Calculations with r2SCAN in VASP 6.6.1 provided the band gap, effective hole mass, density and effective electron mass of 13 crystals that contain phosphorus, which are listed in the table below.

| crystal | structure | band gap (eV) | hole mass (mₑ) | density (g/cm³) | electron mass (mₑ) |
|---|---|---|---|---|---|
| AlGaIn3As4P | Cm | 0.709 | 0.1 | 5.0 | 0.057 |
| Ga4SbAsP2 | Cm | 0.455 | 0.2 | 4.9 | 0.090 |
| Ga2InP3 | P3m1 | 1.407 | 0.2 | 4.4 | 0.112 |
| AlIn4P5 | I-4m2 | 1.453 | 0.2 | 4.3 | 0.115 |
| Ga2AsP | R3m | 1.445 | 0.2 | 4.7 | 0.126 |
| Ba4BiPSe | I4mm | 0.671 | 0.7 | 4.7 | 0.158 |
| Na2Ag7P3 | C2/m | 0.916 | 0.7 | 4.2 | 0.244 |
| Al4SbAsP2 | Pm | 0.865 | 0.3 | 3.3 | 0.313 |
| GaB2P3 | Imm2 | 0.742 | 0.3 | 3.6 | 0.320 |
| Al4AsP3 | R3m | 1.663 | 0.4 | 2.7 | 0.322 |
| Al2GaAs2P | I-4m2 | 1.724 | 0.3 | 3.8 | 0.340 |
| Zn4Si3SnP8 | C2 | 1.570 | 0.3 | 3.7 | 0.403 |
| Al3Ga2P4N | Imm2 | 1.089 | 0.4 | 3.3 | 0.444 |

The density ranges from 2.7 g/cm³ for Al4AsP3 to 5.0 g/cm³ for AlGaIn3As4P. The effective electron mass and the density tend to move in opposite directions: where the effective electron mass is larger, the density is mostly lower. Al2GaAs2P and Al4SbAsP2 run against this tendency. Al2GaAs2P has the larger effective electron mass of the two (0.340 mₑ and 0.313 mₑ), while its density is higher (3.8 g/cm³ and 3.3 g/cm³). The trend also fails for Ba4BiPSe relative to AlIn4P5. Although the effective electron mass of Ba4BiPSe, at 0.158 mₑ, is larger than the 0.115 mₑ of AlIn4P5, the density of Ba4BiPSe is higher, with 4.7 g/cm³ compared with 4.3 g/cm³. A mean density of 4.6 g/cm³ is found for the 3 crystals that contain indium, compared with 3.9 g/cm³ for the rest.